This entry collects the volume per atom and density of 10 crystals that contain germanium. The values are results of LAK calculations performed with VASP 6.6.1. The column of mean atomic mass is derived from the chemical formulae rather than from the calculations.

| crystal | volume per atom (Å³) | mean atomic mass (u) | density (g/cm³) |
|---|---|---|---|
| WSiGe (F222) | 14.4 | 95 | 10.947 |
| TaGe (zinc blende) | 25.8 | 127 | 8.157 |
| NbGe2 (I4/mmm) | 16.9 | 79 | 7.820 |
| MoSiGe (F222) | 14.5 | 66 | 7.489 |
| GeSn (NiAs type) | 26.1 | 96 | 6.086 |
| TiSiGe (F222) | 15.1 | 50 | 5.431 |
| Si2Ge3Pb (P3m1) | 25.7 | 80 | 5.173 |
| CdGeP2 (I-42d) | 23.5 | 62 | 4.356 |
| MgGeN2 (I-42d) | 12.0 | 31 | 4.317 |
| Si5Ge (I-4m2) | 20.9 | 36 | 2.817 |

In general, a higher mean atomic mass is accompanied by a higher density, though the relation is not strict. The tendency does not hold for GeSn and NbGe2. With a mean atomic mass of 96 u, GeSn lies above NbGe2 at 79 u, yet the density of GeSn is lower, with 6.086 g/cm³ against 7.820 g/cm³. Although its atoms are heavier, GeSn is the less dense of the two, because they take up more room: 26.1 Å³ per atom against 16.9 Å³ for NbGe2. An additional case of this kind is given by Si2Ge3Pb and MoSiGe, for which the higher mean atomic mass belongs to Si2Ge3Pb (80 u, compared with 66 u for MoSiGe), whereas the density of Si2Ge3Pb is lower (5.173 g/cm³, compared with 7.489 g/cm³). That Si2Ge3Pb is less dense than MoSiGe is explained by the volume per atom. The value for Si2Ge3Pb is 25.7 Å³ and that for MoSiGe is 14.5 Å³, which more than compensates for the heavier atoms of Si2Ge3Pb.